# Crystals that contain aluminium: Debye temperature, longitudinal speed of sound, electron–phonon coupling constant and shear modulus

Logged here are 11 crystals that contain aluminium with their Debye temperature, longitudinal speed of sound, electron–phonon coupling constant and shear modulus, computed at the r2SCAN level using the unnamed code.

| crystal | structure | elastic Debye temperature (K) | longitudinal speed of sound (km/s) | electron–phonon coupling λ | shear modulus (GPa) |
|---|---|---|---|---|---|
| BaAlGa | P-6m2 | 270.69 | 4.24 | 0.451 | 28.19 |
| AlCuRh | half-Heusler | 118.23 | 4.68 | 0.633 | 5.24 |
| TiAlAg2 | P4mm | 333.65 | 4.93 | 0.302 | 47.45 |
| AlRh | NiAs type | 427.93 | 6.09 | 0.333 | 73.80 |
| Al2CuRh | P4/mmm | 473.35 | 6.27 | 0.411 | 78.68 |
| Al2NiCu | P4/mmm | 513.17 | 6.57 | 0.227 | 75.68 |
| TiAl2Rh | P4/mmm | 482.09 | 6.65 | 0.502 | 72.88 |
| Al2NiRu | Heusler | 538.73 | 6.85 | 0.167 | 100.79 |
| AlNi | CsCl type | 541.42 | 6.89 | 0.266 | 83.03 |
| Al2RhRu | Heusler | 564.04 | 6.98 | 0.114 | 132.03 |
| Ti3AlC2 | P6_3/mmc | 803.36 | 9.12 | 0.198 | 138.70 |

Where the shear modulus is higher, the electron–phonon coupling constant is mostly smaller, though not in every case. Al2CuRh goes against this: its shear modulus is higher than that of TiAlAg2 (78.68 GPa against 47.45 GPa), yet its electron–phonon coupling constant is larger (0.411 against 0.302). The electron–phonon coupling constant is largest for AlCuRh (0.633) and smallest for Al2RhRu (0.114). Of the crystals listed, 3 contain nickel. Their mean electron–phonon coupling constant is 0.220, whilst the others come to 0.368.